The data cover 10 crystals of three elements. For each one the table gives the density, phonon-limited resistivity at 300 K and volume per atom. We calculated them with r2SCAN, using the unnamed code.

```
crystal	density (g/cm³)	resistivity from phonons at 300 K (μΩ cm)	volume per atom (Å³)
NbRhIr2 (P4/mmm)	16.389	8	14.70
Cu3AgPt2 (P3m1)	13.753	4	13.86
Hf2CN (P4/mmm)	13.212	13	12.03
TaNbN2 (P-3m1)	11.600	22	10.80
RuMoGe (P-6m2)	10.303	14	14.49
Cu4AgSn (F-43m)	9.396	12	14.16
In3NiAg (P3m1)	8.555	10	19.84
TiNbN (P3m1)	6.614	34	12.95
Ti3CN2 (Immm)	5.248	16	9.68
V2AlC (R-3m)	4.843	46	12.08
```

As a rule of thumb, a higher phonon-limited resistivity at 300 K comes with a lower density in this table. Some crystals do not follow it. The trend does not hold for TaNbN2 and In3NiAg. Phonon-limited resistivity at 300 K: 22 μΩ cm for TaNbN2, 10 μΩ cm for In3NiAg. Density: 11.600 g/cm³ for TaNbN2, 8.555 g/cm³ for In3NiAg. So TaNbN2 has the higher phonon-limited resistivity at 300 K, but its density is higher.